### Table of maximum shift of a host atom, outward shift of the neighbours and defect formation energy for point defects in crystals that contain silicon

PBEsol calculations in the unnamed code gave the maximum shift of a host atom, outward shift of the neighbours and defect formation energy listed here for 19 point defects in crystals that contain silicon.

| crystal | crystal structure | defect | max. shift of a host atom (Å) | mean outward shift of neighbours (Å) | defect formation energy (eV) |
|---|---|---|---|---|---|
| Si6GeC5 | Cm | C-on-Si antisite (site 3 of 6), cell of 36 atoms | 0.27 | −0.25 | 3.3 |
| SrAuSi3 | I4mm | Si vacancy (5-fold site), +0.75% biaxial strain in the (001) plane, cell of 24 atoms | 0.36 | −0.23 | 1.6 |
| TiSi2O6 | C222 | Si-on-Ti antisite, cell of 36 atoms | 0.24 | −0.16 | 0.8 |
| HfTiSi4 | F222 | Hf vacancy, cell of 35 atoms | 0.21 | −0.09 | 3.9 |
| Ti4Ni3PtSi4 | Pm | Si vacancy (site 1 of 4), cell of 23 atoms | 0.18 | −0.07 | 4.1 |
| Ti3Pd3Pt2Si8 | Pm | Pt vacancy (11-fold site), cell of 31 atoms | 0.32 | −0.07 | 2.4 |
| TiPdSi2 | Pmc2_1 | Si vacancy (next to 3 Pd, 2 Si and 4 Ti), cell of 31 atoms | 0.36 | −0.05 | 1.2 |
| Si2Ge9C | P3m1 | Ge vacancy (site 7 of 9), cell of 47 atoms | 0.57 | −0.05 | 1.8 |
| Co3RuSi4 | R3 | Co-on-Ru antisite, cell of 32 atoms | 0.08 | −0.04 | −0.2 |
| Ti10Si3Ge3 | P-62m | Ge vacancy, cell of 31 atoms | 0.11 | −0.03 | 4.1 |
| HfCoNiSi2 | C2/m | Co-on-Hf antisite, cell of 30 atoms | 0.06 | 0.00 | 3.6 |
| W2Si3Ge | Cmmm | Ge-on-Si antisite (next to 1 Ge, 4 Si and 5 W), cell of 24 atoms | 0.03 | 0.02 | 0.7 |
| Sc4Ir7Si6 | Im-3m | Ir vacancy (6-fold site), cell of 33 atoms | 0.06 | 0.06 | 5.5 |
| TiVSi2Ge2 | F222 | Ge-on-Ti antisite, cell of 36 atoms | 0.11 | 0.07 | 4.7 |
| Si3GeC2 | Cmc2_1 | Ge-on-Si antisite (site 2 of 3), cell of 24 atoms | 0.08 | 0.07 | 0.8 |
| NbNiSi | half-Heusler | Nb-on-Ni antisite, cell of 24 atoms | 0.12 | 0.08 | 2.5 |
| SrAg2Si2 | I4/mmm | Ag-on-Si antisite, cell of 25 atoms | 0.18 | 0.16 | 0.9 |
| TaSi3C4 | Cm | C vacancy (site 3 of 4), cell of 23 atoms | 1.50 | 0.19 | −0.7 |
| Ag2HgSiTe2Se2 | C2 | Se-on-Si antisite, cell of 32 atoms | 0.46 | 0.21 | 1.8 |

The maximum shift of a host atom says little about the defect formation energy in this set of crystals. The highest defect formation energy belongs to the Ir vacancy in Sc4Ir7Si6 at 5.5 eV, the lowest defect formation energy to the C vacancy in TaSi3C4 at −0.7 eV. The energies given are for neutral defects whose atoms are exchanged with the pure elements.